**Longitudinal speed of sound, Young's modulus and maximum zone-centre phonon frequency without LO shift for crystals of space group Cm**

The following 13 crystals of space group Cm are listed with their longitudinal speed of sound, Young's modulus and maximum zone-centre phonon frequency without LO shift, as calculated in UPET with PET-OMAD-S.

```
crystal        longitudinal speed of sound (km/s)  Young's modulus (GPa)  max. phonon at Γ, no LO shift (cm⁻¹)
HfSiC2                                       5.30                  103.5                                   818
Si4Ge3SnC2                                   6.35                  152.4                                   729
AlIn2BSb4                                    3.87                   61.2                                   473
Si3Ge5Sn2                                    4.77                   85.7                                   442
TaReWP3                                      5.58                  291.4                                   433
Al5AsP4                                      7.12                  105.4                                   431
Al2In4Sb2AsP3                                4.40                   67.6                                   408
Nb4As3P                                      5.89                  207.0                                   376
In5AsP4                                      4.57                   78.3                                   332
Al2InBi2As                                   3.46                   53.1                                   322
MgZn3Hg2Se6                                  3.56                   46.4                                   296
Ga6Sb5As                                     3.96                   70.5                                   234
Pb4IBr7                                      2.06                   15.3                                   138
```

Longitudinal speed of sound and Young's modulus tend to rise together: where longitudinal speed of sound is higher, Young's modulus is mostly higher. Against the tendency: longitudinal speed of sound 7.12 km/s for Al5AsP4 and 5.58 km/s for TaReWP3, Young's modulus 105.4 GPa and 291.4 GPa. The Young's modulus of Al5AsP4 is thus lower despite its higher longitudinal speed of sound. Young's modulus ranges from 15.3 GPa for Pb4IBr7 to 291.4 GPa for TaReWP3. The 5 crystals that contain phosphorus have a mean Young's modulus of 149.9 GPa, the others one of 73.5 GPa.